## Calculated density, band gap and volume per atom for crystals of space group P1

The density, band gap and volume per atom shown here for 8 crystals of space group P1 come from r2SCAN calculations run in VASP 6.6.1. Unlike the other columns, the mean atomic mass comes directly from the formula.

| crystal | mean atomic mass (u) | density (g/cm³) | band gap (eV) | volume per atom (Å³) |
|---|---|---|---|---|
| SiO2 | 20 | 1.949 | 6.52 | 17.06 |
| GeO2 | 35 | 2.947 | 4.31 | 19.65 |
| SnO2 | 50 | 3.035 | 2.89 | 27.48 |
| Al4Co2CuPt | 61 | 7.851 | 0.00 | 12.81 |
| Si3Ge2SnPb2C4 | 68 | 6.476 | 0.00 | 17.32 |
| CdCu2GeTe4 | 103 | 5.892 | 0.00 | 28.98 |
| CdHg5S6 | 109 | 7.359 | 1.58 | 24.59 |
| Re2MoSe4 | 112 | 8.598 | 1.24 | 21.64 |

Down the group, with all else equal, the band gap falls step by step: SiO2 6.52 eV, GeO2 4.31 eV, SnO2 2.89 eV. The table shows a tendency for a higher density to go along with a smaller band gap. Against the tendency, CdHg5S6 has a higher density than CdCu2GeTe4 (7.359 g/cm³ against 5.892 g/cm³) and still a band gap that is larger, 1.58 eV against 0.00 eV. The 3 crystals that contain oxygen have a mean band gap of 4.57 eV, the others one of 0.56 eV.